**Minimum direct gaps of crystals of three elements, as calculated**

What you see in the table are the minimum direct gaps of 7 crystals of three elements, calculated with LDA using ABINIT 10.8.3. The crystal structures were relaxed beforehand with r2SCAN+rVV10, and these calculations start from those structures. We didn't compute the mean atomic mass. It is set by the formula of each crystal.

| crystal | structure | mean atomic mass (u) | minimum direct gap (eV) |
|---|---|---|---|
| SnPBr | P3m1 | 76.53 | 1.039 |
| Pb4Se3S | Pmm2 | 137.22 | 0.233 |
| GaBN2 | P3m1 | 27.14 | 0.962 |
| GaBN2 | Pmma | 27.14 | 2.344 |
| Ge2OF2 | C2/m | 39.85 | 3.229 |
| AlBN2 | Aem2 | 16.45 | 3.248 |
| AlBN2 | Pmma | 16.45 | 2.658 |

The minimum direct gap spans from 0.233 eV for Pb4Se3S up to 3.248 eV for AlBN2 (Aem2). Roughly speaking, the crystals with the higher mean atomic mass are the ones with the smaller minimum direct gap, though there are exceptions. One pair that breaks the pattern is Ge2OF2 and GaBN2 (P3m1). The mean atomic mass of Ge2OF2 is 39.85 u and that of GaBN2 (P3m1) is 27.14 u, yet the minimum direct gap of Ge2OF2, 3.229 eV, is larger than the 0.962 eV of GaBN2 (P3m1).